# Calculated formation energy and volume per atom for crystals of space group I4/mmm

Here are 15 crystals of space group I4/mmm, and for each one we've got the formation energy and volume per atom, computed with LDA using GPAW.

```
crystal    formation energy (eV/atom)  volume per atom (Å³)
Ba2Hg                          −0.429                 40.70
PdBi2                          −0.214                 23.47
LaAl4                          −0.352                 20.29
Na2Ta2S5O                      −1.274                 19.50
Bi2TeO2                        −1.100                 19.28
YRh2Ge2                        −0.943                 16.72
SrCu2Si2                       −0.416                 16.43
TaW2                           −0.121                 15.86
TiAl3                          −0.421                 15.17
VW2                            −0.100                 14.36
VGe2                           −0.224                 13.94
Al2Ni                          −0.410                 12.77
VSi2                           −0.493                 12.32
Zr2TiC3                        −0.874                 11.60
Li2PtH4                        −0.524                  8.82
```

There's no obvious trend connecting volume per atom with formation energy in these data. The volume per atom of YRh2Ge2 is 16.72 Å³, that of SrCu2Si2 is 16.43 Å³, so hardly any difference. Their formation energy, though, is −0.943 eV/atom versus −0.416 eV/atom.